**Table of change in volume per atom, maximum atomic spin moment and gap between filled and empty levels, point defects in crystals that contain strontium**

Calculations with r2SCAN+D3(BJ)-ATM in the unnamed code gave the change in volume per atom, maximum atomic spin moment and gap between filled and empty levels shown here. The set covers 8 point defects in crystals that contain strontium.

```
crystal    crystal structure                      defect  change in volume (%)  max. spin moment of an atom (μB)  gap between filled and empty levels (eV)
SrBi2O6                P-31m  Ge-doped, cell of 27 atoms                  −3.4                              0.15                                       0.0
Sr3Al2O6              I4/mmm   P-doped, cell of 44 atoms                   4.2                              0.43                                       1.2
SrTiO3                I4/mcm  Re-doped, cell of 40 atoms                   0.7                              1.39                                       0.4
Sr3V2O8                 R-3m   P-doped, cell of 52 atoms                   3.7                              0.41                                       1.0
SrMoO4                I4_1/a  Ti-doped, cell of 24 atoms                   0.5                              0.69                                       0.6
SrCu2SiS4              I-42m  In-doped, cell of 32 atoms                   2.0                              0.06                                       0.0
Sr2ZnMoO6               I4/m   V-doped, cell of 40 atoms                  −1.5                              0.09                                       0.0
SrHfO3                I4/mcm  Na-doped, cell of 30 atoms                  −0.1                              0.09                                       0.0
```

In most cases, where the gap between filled and empty levels is larger, the change in volume per atom is larger. Compare Ti-doped SrMoO4 and In-doped SrCu2SiS4. Ti-doped SrMoO4 has the larger gap between filled and empty levels, 0.6 eV against 0.0 eV. Its change in volume per atom, 0.5 %, is still smaller than the 2.0 % of In-doped SrCu2SiS4.